Exercise: comparing volume per atom and band gap across crystals that contain potassium

The values in the table are not measured but calculated: volume per atom and band gap for 8 crystals that contain potassium, obtained with PBEsol in GPAW 26.7.0.

```
crystal,volume per atom (Å³),band gap (eV)
KTiSe2 (R3m),23.0,0.00
KNaVF6 (F-43m),15.5,0.00
KCu3S2 (C2/m),17.3,0.44
K5CuSb2 (R-3m),34.7,0.88
CsKAg2O2 (Immm),24.2,1.53
KAgO (I4/mmm),21.6,1.56
K3BiO3 (P2_13),20.8,3.31
K3ZnH5 (I4/mcm),16.5,3.52
```

If we separate the 3 crystals that contain oxygen from the rest, the mean band gap is 2.13 eV for the first group and 0.97 eV for the second. If we sort the crystals by volume per atom, the band gap goes up and down without a clear pattern. With PBEsol, calculated band gaps usually fall below the measured values.